## Band gap and volume per atom of crystals that contain aluminium

For 8 crystals that contain aluminium, band gap and volume per atom were computed using r2SCAN+D4 in the unnamed plane-wave code, and the results are collected below.

| crystal | structure | band gap (eV) | volume per atom (Å³) |
|---|---|---|---|
| Zn2AlInO5 | P6_3/mmc | 2.172 | 11.263 |
| AlCuS2 | P6_3/mmc | 1.712 | 18.265 |
| ZnAlGaO4 | Imma | 3.989 | 9.786 |
| La2AlInO6 | R-3 | 4.975 | 12.360 |
| InAlN2 | P3m1 | 1.416 | 12.828 |
| AlIn3BiAs3 | Amm2 | 0.000 | 28.967 |
| Al2BN3 | Cmc2_1 | 5.359 | 8.656 |
| Ga3AlN4 | C2/m | 1.876 | 9.007 |

- The band gap ranges from 0.000 eV for AlIn3BiAs3 to 5.359 eV for Al2BN3.
- Crystals with a larger volume per atom mostly have a smaller band gap, though not in every case.
- Not every pair fits. La2AlInO6 has 12.360 Å³ for the volume per atom and Ga3AlN4 has 9.007 Å³, but the band gap of La2AlInO6 (4.975 eV) is larger than that of Ga3AlN4 (1.876 eV).
- Splitting the table, the 3 crystals that contain oxygen give a mean band gap of 3.712 eV, and the remaining ones 2.073 eV.